## Calculated mean nearest-neighbour distance and surface energy for films with (110) faces that contain copper

This table collects calculated mean nearest-neighbour distance and surface energy for 15 films with (110) faces that contain copper. The calculations used MACE-MPA-0 and were carried out in MACE.

| crystal | crystal structure | film | mean nearest-neighbour distance (Å) | surface energy (J/m²) |
|---|---|---|---|---|
| Ni2CuIr(110) | Pmmm | 4.2 Å | 2.5178 | 1.75 |
| NiCu(110) | CsCl type | 10.0 Å | 2.4310 | 1.69 |
| Cu2P2O7(110) | C2/m | 15.6 Å | 1.6100 | 0.31 |
| TiCu(110) | P4/nmm | 8.8 Å | 2.5594 | 1.67 |
| GaCuSe2(110) | I-42d | 9.9 Å | 2.3992 | 0.37 |
| Ti2CuRu(110) | P4/mmm | 8.6 Å | 2.5971 | 1.89 |
| NiCuAgSn(110) | F-43m | 4.4 Å | 2.6401 | 0.77 |
| MnAlCdCu(110) | P4mm | 8.0 Å | 2.5992 | 1.15 |
| Al2CuRu(110) | Cmme | 6.4 Å | 2.5289 | 1.59 |
| ZnCuPt2(110) | Heusler | 6.4 Å | 2.6058 | 1.33 |
| CoCu3(110) | P4/mmm | 7.0 Å | 2.4603 | 1.60 |
| ZnCu(110) | CsCl type | 8.4 Å | 2.5741 | 1.02 |
| CuPtO2(110) | Pmna | 8.2 Å | 1.9331 | 1.07 |
| NiCu2Ag(110) | P4mm | 3.8 Å | 2.4585 | 1.24 |
| TiNiCu(110) | I4mm | 8.9 Å | 2.4561 | 1.70 |

In this set, the mean nearest-neighbour distance does not follow the surface energy in any clear way.